The 16 films with (0001) faces in the table below are compared by their surface energy, density of states near the Fermi level and mean nearest-neighbour distance, which were computed with Quantum ESPRESSO at the PBEsol level.

```
crystal         crystal structure    film  surface energy (J/m²)  DOS within 0.2 eV of the Fermi level (states/eV per atom)  mean nearest-neighbour distance (Å)
Nb2WMo2(0001)                R-3m   9.2 Å                   3.52                                                        0.9                                 2.62
W2Mo5(0001)                  R-3m  12.7 Å                   3.45                                                        0.8                                 2.60
Ru(0001)                      hcp   6.4 Å                   2.93                                                        0.9                                 2.57
Zr3N2(0001)                  R-3c   5.2 Å                   2.61                                                        1.1                                 2.09
MnFe2Ni9(0001)              P-3m1   6.1 Å                   2.46                                                        1.1                                 2.45
Ni(0001)                      hcp  16.1 Å                   2.24                                                        2.0                                 2.44
Ti(0001)                   P6/mmm  12.1 Å                   2.05                                                        1.0                                 2.63
Hf(0001)                      hcp  15.0 Å                   1.89                                                        1.1                                 3.00
Zr3Hf(0001)              P6_3/mmc   7.6 Å                   1.80                                                        1.6                                 3.05
Mn3Sn(0001)              P6_3/mmc   4.2 Å                   1.79                                                        1.4                                 2.54
Zr(0001)                      hcp  10.2 Å                   1.79                                                        1.5                                 3.02
Ag(0001)                     R-3m   7.1 Å                   0.97                                                        0.3                                 2.85
ZrCu2P2(0001)               P-3m1  18.2 Å                   0.80                                                        0.2                                 2.33
Cd(0001)                      hcp   5.6 Å                   0.38                                                        0.3                                 2.94
Pb(0001)                      hcp  11.7 Å                   0.33                                                        0.5                                 3.38
InCu3O2(0001)                R-3m   9.7 Å                   0.17                                                        0.1                                 1.92
```

Comparing the surface energy with the mean nearest-neighbour distance, no clear relation between the two can be seen for these crystals. Of all the crystals in the table, Pb(0001) has the largest mean nearest-neighbour distance at 3.38 Å, while InCu3O2(0001) has the smallest mean nearest-neighbour distance at 1.92 Å.